## How crystals that contain vanadium compare in net spin moments per atom

For 11 crystals that contain vanadium, we calculate the net spin moments per atom with vdW-DF-cx, running the calculations in SIESTA, and collect the results in the table below. The mean atomic mass does not come from the calculations. It follows directly from the chemical formula.

| crystal | structure | mean atomic mass (u) | net moment per atom (μB) |
|---|---|---|---|
| ZrVO4 | P-4m2 | 34.36 | 0.17 |
| VAlAs2I2 | Cm | 80.26 | 0.14 |
| HfV | CsCl type | 114.72 | 1.02 |
| TaVS5 | Amm2 | 56.03 | 0.08 |
| ZrV | Cmmm | 71.08 | 0.39 |
| NbVMo2S8 | P-6m2 | 49.35 | 0.07 |
| VCrTe4 | P2/m | 102.22 | 0.61 |
| ScVAs2I2 | Cm | 83.26 | 0.33 |
| VPtSe4 | P2/m | 93.65 | 0.20 |
| VMoBr6 | P-31m | 78.29 | 0.45 |
| VMoI6 | P-31m | 113.54 | 0.51 |

Where the mean atomic mass is higher, the net spin moment per atom tends to be larger too. With a mean atomic mass of 93.65 u, VPtSe4 outranks VMoBr6 at 78.29 u. Its net spin moment per atom, however, comes out smaller: 0.20 μB for VPtSe4 against 0.45 μB for VMoBr6. Compare VAlAs2I2 with ZrV and the rule fails again. The mean atomic mass is higher for VAlAs2I2, 80.26 u rather than 71.08 u. The net spin moment per atom, however, is smaller for VAlAs2I2: 0.14 μB, where ZrV has 0.39 μB. With a mean atomic mass of 114.72 u against 113.54 u, HfV and VMoI6 look alike, yet their net spin moments per atom differ clearly: 1.02 μB for HfV, 0.51 μB for VMoI6.